# Calculated Poisson's ratio and Debye temperature of crystals that contain titanium

Each row of the table is one of 7 crystals that contain titanium. The columns give the Poisson's ratio and Debye temperature. These are results of PBE0 calculations in the unnamed plane-wave code.

```
crystal	structure	Poisson's ratio	elastic Debye temperature (K)
TiO2	rutile	0.2771	829.13
HfTiO4	I4_1md	0.2951	580.96
Hf3TiO8	Immm	0.2913	533.76
TiNiGe	half-Heusler	0.2573	509.82
ZrTi3Ni4Ge4	P-43m	0.2556	493.25
ZrTiNi2Ge2	P-4m2	0.2538	479.07
Zr3TiNi4Ge4	P-43m	0.2520	467.02
```

No crystal in the table has a Poisson's ratio above that of HfTiO4, which is 0.2951. No crystal has one below that of Zr3TiNi4Ge4, which is 0.2520. The Debye temperature and the Poisson's ratio tend to rise together. There may be exceptions. Compare TiO2 with HfTiO4. TiO2 has a Debye temperature of 829.13 K, HfTiO4 one of 580.96 K. Still, TiO2 has a lower Poisson's ratio, with 0.2771 against 0.2951. Averaged over the 4 crystals that contain germanium, the Poisson's ratio is 0.2547. Averaged over the others, it is 0.2878.